Calculated density and minimum optical phonon frequency of crystals that contain zinc

This entry collects calculated values of the density and minimum optical phonon frequency for 12 crystals that contain zinc. All calculations were carried out in UPET 0.3.1 at the PET-MAD-S 1.6 level.

```
crystal,structure,density (g/cm³),min. optical phonon at Γ (cm⁻¹)
ZnSn2F6,Immm,5.0,-105
ZnGaAgAs2,P2/m,6.6,-85
La3Sc3Zn2C2,P-4m2,5.2,-38
ZnPb3Te4,R-3m,7.8,-37
ZnGaHgAs2,P2/m,7.6,-35
CaZn2SbP,Pmmm,4.7,-34
Zn5Sn7,I4mm,7.0,15
Zn2Cd2HgS5,R3m,5.1,21
Zn2SeS,Pmn2_1,4.8,68
Zn2PdRu,Pmm2,10.1,72
ZnPb,WC type,9.3,72
ZnSnP2,I-42d,4.5,87
```

Among the crystals listed, Zn2PdRu has the highest density, at 10.1 g/cm³, and ZnSnP2 the lowest, at 4.5 g/cm³. The values of the minimum optical phonon frequency and of the density appear largely unrelated in the present selection.

In the table below, a negative frequency denotes an imaginary mode. Its presence indicates that the structure is not stable in this form.